# Calculated volume per atom, formation energy and density for crystals of space group Pmm2

For 10 crystals of space group Pmm2, volume per atom, formation energy and density were calculated with PBE using CP2K and are tabulated below.

| crystal | volume per atom (Å³) | formation energy (eV/atom) | density (g/cm³) |
|---|---|---|---|
| ZrTaSiGe | 17.729 | −0.33 | 8.732 |
| TaNb3As2P2 | 16.948 | −0.82 | 8.224 |
| CaGeCS | 20.309 | −0.08 | 3.205 |
| ZrTa3Si4 | 16.514 | −0.31 | 9.382 |
| AlSb3P4 | 23.367 | 0.02 | 4.585 |
| Ta3Al3Ru2 | 15.833 | −0.33 | 10.828 |
| Si3GeSn4 | 28.566 | 0.15 | 4.590 |
| SrZrTiPbO6 | 13.978 | −2.80 | 6.295 |
| AlInSbAs | 29.863 | −0.21 | 4.705 |
| HfTi6TaSi8 | 15.244 | −0.47 | 5.932 |

Of all entries, Si3GeSn4 has the highest formation energy and SrZrTiPbO6 the lowest formation energy, at 0.15 eV/atom and −2.80 eV/atom. Crystals with a larger volume per atom mostly have a higher formation energy. TaNb3As2P2 is an exception: its volume per atom is larger than that of Ta3Al3Ru2 (16.948 Å³ against 15.833 Å³), yet its formation energy is lower (−0.82 eV/atom against −0.33 eV/atom).